The table lists the electron affinity and ionisation energy of 15 films with (010) faces, calculated with PBEsol in GPAW 26.7.0.

| crystal | crystal structure | film | electron affinity (eV) | ionisation energy (eV) |
|---|---|---|---|---|
| BaGa2As2(010) | P2_1/c | 14.8 Å | 2.7 | 3.54 |
| Cd3Te2Se(010) | Imm2 | 13.5 Å | 4.2 | 5.33 |
| Hf2WO6(010) | – | 8 Å, W at the surface | 4.0 | 5.51 |
| Mg3ZnO4(010) | C2/m | 7.5 Å | 3.3 | 4.64 |
| AlBN2(010) | Cm | 6.7 Å | 2.8 | 4.91 |
| As2Te2S(010) | Cm | 5.9 Å | 4.3 | 4.29 |
| ZnBe2CdTe3Se(010) | Cm | 4.1 Å | 3.0 | 5.63 |
| PdS2(010) | Pbca | 8.4 Å | 4.9 | 4.94 |
| Ga3InSbAs3(010) | Cm | 6.2 Å | 4.8 | 4.95 |
| Ge3SnTe4(010) | Cm | 6.3 Å | 4.3 | 4.67 |
| AlGa4InAs6(010) | Cm | 18.2 Å | 4.3 | 5.02 |
| SnPb2TeSe2(010) | Immm | 13.1 Å | 3.8 | 4.06 |
| GaAgSeS(010) | Cc | 4.1 Å | 3.8 | 6.12 |
| PtI2(010) | P2_1/c | 8.5 Å | 4.9 | 5.54 |
| Cu2GeS3(010) | Cc | 16.7 Å | 4.7 | 5.08 |

GaAgSeS(010) has the highest ionisation energy, 6.12 eV, and BaGa2As2(010) the lowest, 3.54 eV. The ionisation energy does not follow the electron affinity in any clear way here.